Band gap, electron affinity and ionisation energy of films that contain germanium

This table holds calculated band gap, electron affinity and ionisation energy for 11 films that contain germanium. The method is HSE06@PBE, and the program is GPAW. The geometries come from an earlier relaxation with PBE, not from the method used for the values.

```
crystal              crystal structure                    film  band gap (eV)  electron affinity (eV)  ionisation energy (eV)
Ge2SiN4(010)                    P2_1/m                   7.6 Å          2.110                     4.6                     6.7
ZrGeTe4(110)                    Cmc2_1                   3.8 Å          1.992                     3.4                     5.4
SiGe4(001)                        C2/m        11.0 Å, H-capped          1.831                     3.3                     5.1
Si3Ge2(100)                       C2/m        11.4 Å, H-capped          1.721                     3.3                     5.0
Si7Ge(010)                        Cmm2         4.7 Å, H-capped          1.689                     3.7                     5.4
GeSnSe2(11-20)                     R3m                   8.2 Å          1.349                     3.8                     5.1
Sr3Cd3Ge3Te8S4(100)                  –  13 Å, S at the surface          1.338                     4.4                     5.7
Ge2SnTe2Se(010)                     Cm                   6.3 Å          1.225                     3.9                     5.1
Mg2Ge(111)                antifluorite                   3.7 Å          1.098                     2.7                     3.8
Ge3TeSeS(010)                       Cm                   6.0 Å          1.061                     4.3                     5.3
ZnGeP2(110)                      I-42d                   5.8 Å          0.915                     5.0                     5.9
```

Crystals with a larger electron affinity mostly have a higher ionisation energy too. Ge2SnTe2Se(010) and ZrGeTe4(110) go against this. Ge2SnTe2Se(010) has the larger electron affinity, 3.9 eV to 3.4 eV, while its ionisation energy of 5.1 eV is lower than the 5.4 eV of ZrGeTe4(110). The electron affinity ranges from 2.7 eV for Mg2Ge(111) up to 5.0 eV for ZnGeP2(110).